A table of 15 point defects in crystals that contain sulfur is given below, with the defect formation energy and outward shift of the neighbours of each. These quantities were computed with PET-OMAD-S, and UPET 0.3.1 was used for the calculations.

| crystal | crystal structure | defect | defect formation energy (eV) | mean outward shift of neighbours (Å) |
|---|---|---|---|---|
| Zn2SeS | P3m1 | Se vacancy (site 2 of 3), cell of 35 atoms | 3.42 | -0.34 |
| GeS | R3m | S vacancy, cell of 31 atoms | 1.79 | -0.18 |
| MgZn3S4 | P3m1 | S vacancy (site 3 of 4), +1% biaxial strain in the (0001) plane, cell of 31 atoms | 3.84 | -0.17 |
| ZnHgS2 | P3m1 | Zn-on-Hg antisite, cell of 36 atoms | -1.37 | -0.17 |
| Mg6SeS5 | P3m1 | S vacancy (site 2 of 5), cell of 35 atoms | 4.24 | -0.16 |
| SnPbSeS | Pmm2 | S vacancy, cell of 31 atoms | 1.85 | -0.16 |
| Zn4TeSe2S | P-42m | S-on-Se antisite, cell of 32 atoms | -0.22 | -0.09 |
| HfWTe3S | – | S vacancy, sheet, cell of 35 atoms | 3.30 | -0.06 |
| SiGeSe2S2 | C2 | S-on-Se antisite, cell of 30 atoms | -0.27 | -0.04 |
| NiS | P4_2/mmc | Ni vacancy, cell of 31 atoms | 0.81 | 0.01 |
| ZrSnSe2S2 | Cm | Sn-on-Zr antisite (site 2 of 2), cell of 24 atoms | 3.11 | 0.02 |
| TaNbS2F4 | P4/mmm | Nb-on-Ta antisite, cell of 32 atoms | -0.07 | 0.03 |
| Sn3SeS2 | P-3m1 | Sn-on-S antisite, cell of 24 atoms | 1.69 | 0.05 |
| MgZnCd2TeS3 | Pm | Cd-on-Zn antisite, cell of 32 atoms | 0.39 | 0.16 |
| Mg2ZnS3 | Immm | Zn-on-S antisite (site 2 of 2), cell of 30 atoms | 4.37 | 0.19 |

No clear relation between outward shift of the neighbours and defect formation energy can be seen in this table. For the Zn-on-S antisite in Mg2ZnS3, the outward shift of the neighbours is largest in the table, at 0.19 Å. For the Se vacancy in Zn2SeS, it is smallest, at -0.34 Å.